Calculated ionisation energy and band gap of sheets that contain antimony

Calculations with PBE+rVV10L, carried out in VASP, provide the ionisation energy and band gap of the 7 sheets that contain antimony listed in the table below. Prior to these calculations, the crystal structures were relaxed with PBE+D3(BJ).

| crystal | form | ionisation energy (eV) | band gap (eV) |
|---|---|---|---|
| BiSb3Te4Se2 | 2 layers | 4.86 | 0.4 |
| BiSbTe2Se | 2 layers | 4.94 | 0.4 |
| Sb2Se3 | 2 layers | 4.99 | 0.7 |
| BiSbTe3 | single layer | 5.11 | 0.8 |
| BiSbS3 | 2 layers | 5.78 | 0.8 |
| SrSbSe3 | 2 layers | 5.97 | 1.3 |
| SbBrO | 2 layers | 6.63 | 1.6 |

Among the 4 crystals that contain bismuth, the band gap averages 0.6 eV, whereas the remaining crystals average 1.2 eV. As a general tendency, rather than a rule, the crystals with a higher ionisation energy are also those with a larger band gap.